Computed density, minimum direct gap and lattice parameter a of crystals with the rock-salt structure

Below are 10 crystals with the rock-salt structure. Their density, minimum direct gap and lattice parameter a come from optB88-vdW calculations carried out in CP2K 2026.2.

| crystal | density (g/cm³) | minimum direct gap (eV) | a (Å) |
|---|---|---|---|
| NaF | 2.798 | 6.36 | 4.6368 |
| KF | 2.552 | 6.27 | 5.3277 |
| RbBr | 3.361 | 4.16 | 6.8883 |
| CaS | 2.587 | 3.24 | 5.6999 |
| SrSe | 4.480 | 2.75 | 6.2744 |
| BaSe | 4.820 | 2.35 | 6.6801 |
| CsH | 3.483 | 2.29 | 6.3341 |
| BaS | 4.261 | 2.27 | 6.4155 |
| BaO | 5.874 | 2.11 | 5.6127 |
| YN | 5.795 | 0.63 | 4.9044 |

The density and the minimum direct gap tend to move in opposite directions: a higher density usually means a smaller minimum direct gap. SrSe and CsH go against this tendency: SrSe has the higher density (4.480 g/cm³ against 3.483 g/cm³), yet its minimum direct gap, 2.75 eV, is larger than that of CsH, 2.29 eV. BaSe and BaS also do not follow the rule. Judged by density, BaSe ranks above BaS (4.820 g/cm³ against 4.261 g/cm³), whereas its minimum direct gap is larger than that of BaS, at 2.35 eV compared with 2.27 eV. The density is 2.552 g/cm³ for KF and 2.587 g/cm³ for CaS, nearly the same. The minimum direct gap, however, is 6.27 eV for KF and 3.24 eV for CaS.